Using VASP 6.6.1 with rev-vdW-DF2, the maximum atomic spin moment and band gap were calculated for 19 crystals that contain hydrogen. The table below shows what came out. Calculations of this kind do not tell us whether all of these crystals can actually be made. Some of them exist only on paper.

```
crystal            max. spin moment of an atom (μB)  band gap (eV)
NiH2O2 (C2/m)                                 1.557          0.862
LiFeH4 (Cmmm)                                 1.797          0.000
MnH4SCl2O (C2)                                4.435          1.550
NiH2O2 (P-3m1)                                1.587          0.922
FeH2O2 (C2/m)                                 3.541          0.169
CuH4Cl2O2 (Pmna)                              0.584          0.575
CuPbH12N2O6 (P-1)                             0.565          0.634
NaFeH4 (Cmmm)                                 1.840          0.000
CuGeH12N2O6 (P-1)                             0.576          0.646
FeH2O2 (P-3m1)                                3.601          0.000
NiH12N6O4 (C2/m)                              1.448          0.925
CoH2O2 (P-3m1)                                2.612          0.000
MgFeSn2H6 (Amm2)                              1.429          0.000
CuSnH12N2O6 (P-1)                             0.576          0.699
FeAgH4 (Cmmm)                                 1.840          0.000
NiH2O2 (P3m1)                                 1.545          0.584
MnH2O2 (C2/m)                                 4.467          0.848
CuSiH12N2O6 (P-1)                             0.574          0.593
MnH2O2 (P-3m1)                                4.501          0.529
```

Sorting the crystals by band gap does not bring any order into the maximum atomic spin moment. In this table, the two properties are not clearly related. NiH2O2 (C2/m) and MnH2O2 (C2/m) have nearly the same band gap, 0.862 eV and 0.848 eV, but their maximum atomic spin moment differs clearly: 1.557 μB against 4.467 μB.